**Mean nearest-neighbour distance, band gap and minimum optical phonon frequency of crystals that contain selenium**

The table below lists the mean nearest-neighbour distance, band gap and minimum optical phonon frequency of 10 crystals that contain selenium, calculated with r2SCAN+D3(BJ) in the unnamed code. The mean atomic mass needs no calculation of this kind, since it is fixed by the formula of each crystal.

```
crystal,structure,mean atomic mass (u),mean nearest-neighbour distance (Å),band gap (eV),min. optical phonon at Γ (cm⁻¹)
Sb2Se3,Pnma,96.09,2.6410,1.12,17.6
As2Se3,C2/m,77.35,2.4813,0.78,44.8
SnSeS,P-3m1,76.58,2.6262,1.23,24.5
GaSe,C2/m,74.35,2.4359,1.74,52.4
GaCuSe2,I-42d,72.80,2.3999,0.64,64.4
Zn4CdSe4S,Imm2,72.19,2.4316,1.71,42.8
MoSeS,R3m,68.99,2.4446,0.92,209.9
Mg4CdSe4S,Imm2,55.76,2.5355,2.78,44.4
SiSeS,P2/m,46.37,2.3569,0.86,131.4
KLiSe,P4/nmm,41.67,2.8456,3.35,94.2
```

As a rule, though with exceptions, a crystal whose minimum optical phonon frequency is higher has a lower mean atomic mass. Not every pair follows it, however. For GaCuSe2 the minimum optical phonon frequency is 64.4 cm⁻¹ and for Mg4CdSe4S it is 44.4 cm⁻¹, so GaCuSe2 has the higher minimum optical phonon frequency, but its mean atomic mass of 72.80 u is higher than the 55.76 u found for Mg4CdSe4S. As2Se3 and Zn4CdSe4S likewise run against the tendency, since As2Se3 combines the higher minimum optical phonon frequency of the two, 44.8 cm⁻¹ versus 42.8 cm⁻¹, with a mean atomic mass of 77.35 u that is higher than the 72.19 u found for Zn4CdSe4S. The minimum optical phonon frequency ranges from 17.6 cm⁻¹ for Sb2Se3 to 209.9 cm⁻¹ for MoSeS.